**Calculated densities of states near the Fermi level for crystals that contain nitrogen**

We calculated densities of states near the Fermi level for 14 crystals that contain nitrogen with r2SCAN, running GPAW. The values follow. All calculations use structures relaxed with PBE. Mean atomic masses come from the formulas, not from the calculations.

\begin{tabular}{lrrr}
\hline
crystal & structure & mean atomic mass (u) & DOS within 0.2 eV of the Fermi level (states/eV per atom) \\
\hline
Ta2N & CdI2 type & 125.30 & 0.382 \\
TaNbN & P3m1 & 95.95 & 0.395 \\
Hf3NbN4 & C2/m & 85.55 & 0.314 \\
In3AsPN & P3m1 & 77.39 & 0.110 \\
GaIn2As2N & P3m1 & 77.20 & 0.145 \\
AlIn2As2N & P3m1 & 70.08 & 0.109 \\
GaInAsN & R3m & 68.37 & 0.233 \\
Ga3As2N & P3m1 & 62.17 & 0.091 \\
Fe3RhN & Pm-3m & 56.89 & 0.649 \\
NbN & WC type & 53.46 & 0.084 \\
ZrN & rock salt & 52.62 & 0.323 \\
AlCu2IN2 & I-4m2 & 51.50 & 0.233 \\
Cu2NF & P-4m2 & 40.02 & 0.327 \\
Al2GaSbN4 & P3m1 & 37.68 & 0.355 \\
\hline
\end{tabular}

Knowing the density of states near the Fermi level of a crystal here says little about its mean atomic mass. At the ends of the density of states near the Fermi level range stand NbN, with 0.084 states/eV per atom, and Fe3RhN, with 0.649 states/eV per atom.